For 17 films that contain arsenic, the table shows the surface energy and mean nearest-neighbour distance. These were obtained from PET-OMAD-S calculations in UPET 0.3.1.

```
crystal,crystal structure,film,surface energy (J/m²),mean nearest-neighbour distance (Å)
GaInAsN(11-20),P3m1,7.5 Å,0.53,2.075
CuSiAsS(11-20),R3m,3.8 Å,0.53,2.185
CuAsS(100),Pnma,22.5 Å,0.43,2.251
Ga3AsP2(100),Imm2,3.9 Å,0.66,2.313
In5As3N2(11-20),R3m,5.9 Å,0.48,2.322
Al3As2P(11-20),P3m1,5.9 Å,0.89,2.392
Ga4SbAs2P(010),Cm,6.2 Å,0.65,2.417
Ga2InAs3(010),Cmc2_1,7.1 Å,0.52,2.448
In2AsP(11-20),R3m,4.3 Å,0.52,2.530
Ga5Sb3As2(11-20),R3m,6.4 Å,0.53,2.540
MoAs2(100),C2/m,7.9 Å,1.32,2.543
Ga2InBiAs2(11-20),P3m1,8.6 Å,0.34,2.550
TaAs(100),I4_1md,6.8 Å,2.35,2.560
HfMoAs4(010),Cm,8.4 Å,1.56,2.569
Al3Ga2Sb4As(100),Imm2,8.7 Å,0.58,2.591
BaPd2As2(100),I4/mmm,6.8 Å,0.72,2.653
In3SbAs2(100),I-4m2,6.6 Å,0.50,2.671
```

Knowing the surface energy of a crystal here says little about its mean nearest-neighbour distance. The surface energy ranges from 0.34 J/m² for Ga2InBiAs2(11-20) to 2.35 J/m² for TaAs(100).